# Point defects in crystals that contain hydrogen compared by substitution energy and maximum gap near the Fermi level

What follows is a table of substitution energy and maximum gap near the Fermi level for 16 point defects in crystals that contain hydrogen, all of it calculated with PBE in VASP 6.6.1.

\begin{tabular}{lrrrr}
\hline
crystal & crystal structure & defect & substitution energy (eV) & max. gap near the Fermi level (eV) \\
\hline
SrMg2FeH8 & P-3m1 & Bi-doped, cell of 36 atoms & 3.818 & 0.86 \\
Ca2HN & P-3m1 & C-doped, cell of 36 atoms & 3.930 & 0.68 \\
RbNaH2O2 & Pm & Ba-doped, cell of 36 atoms & -1.448 & 2.47 \\
AsH4F & P6\_3mc & O-doped, cell of 36 atoms & 1.462 & 2.88 \\
AlGaH6 & Imma & Sn-doped, cell of 32 atoms & 2.247 & 0.46 \\
K2PH4N & Pm & Rb-doped, cell of 32 atoms & 0.026 & 2.01 \\
BaNaPdH3 & P6\_3/mmc & Li-doped, cell of 36 atoms & -0.237 & 1.38 \\
LiH & rock salt & Co-doped, cell of 54 atoms & 1.187 & 1.01 \\
CsHF2 & I4/mcm & K-doped, cell of 32 atoms & 0.121 & 6.54 \\
RbKH2 & R-3m & Ba-doped, cell of 28 atoms & 0.348 & 2.73 \\
Sc2H3F3 & R32 & O-doped, cell of 32 atoms & 2.574 & 1.69 \\
CsPH2O4 & P2\_1/m & Si-doped, cell of 32 atoms & 0.830 & 4.83 \\
CrInH2O4 & Pm & Hg-doped, cell of 32 atoms & 3.466 & 1.15 \\
Al2P3H3O9 & P6\_3/m & Cl-doped, cell of 34 atoms & 4.581 & 2.49 \\
LiHF2 & R-3m & S-doped, cell of 32 atoms & 6.331 & 4.75 \\
CsAlH4 & Pnma & Co-doped, cell of 24 atoms & 0.772 & 2.27 \\
\hline
\end{tabular}

I looked for a link between the substitution energy and the maximum gap near the Fermi level in these crystals and did not find a clear one. The highest substitution energy in the table belongs to S-doped LiHF2, at 6.331 eV, and the lowest to Ba-doped RbNaH2O2, at -1.448 eV. All defects here are neutral, and I give their energies for atoms exchanged with the pure elements.